**Computed values for selenium interstitials in crystals that contain selenium: maximum gap near the Fermi level and maximum shift of a host atom**

Here we turn to 6 selenium interstitials in crystals that contain selenium, whose maximum gap near the Fermi level and maximum shift of a host atom were calculated with PBE. All calculations were made in the unnamed code, and the table below sets out the results.

| crystal | crystal structure | defect | max. gap near the Fermi level (eV) | max. shift of a host atom (Å) |
|---|---|---|---|---|
| Cd2SeS | P3m1 | Se interstitial, cell of 37 atoms | 0.4 | 1.3 |
| Zn3Cd2SeS4 | R3m | Se interstitial, cell of 41 atoms | 0.7 | 1.3 |
| Zn2TeSe | P3m1 | Se interstitial, cell of 37 atoms | 0.6 | 1.2 |
| Li2Se | antifluorite | Se interstitial, cell of 49 atoms | 2.2 | 1.1 |
| Ge2Se3S | C2 | Se interstitial, cell of 49 atoms | 1.6 | 1.1 |
| SrSe | rock salt | Se interstitial, cell of 33 atoms | 2.0 | 0.5 |

Among the 3 crystals that contain sulfur, the mean maximum shift of a host atom is 1.2 Å. The remaining crystals have a mean of 0.9 Å. On the whole, the maximum gap near the Fermi level is smaller where the maximum shift of a host atom is larger. This is a tendency, not a strict law. One departure from the rule is found in the Se interstitial in Zn3Cd2SeS4, whose maximum shift of a host atom of 1.3 Å is larger than the 1.2 Å of the Se interstitial in Zn2TeSe, while its maximum gap near the Fermi level of 0.7 eV is larger than the 0.6 eV of the Se interstitial in Zn2TeSe.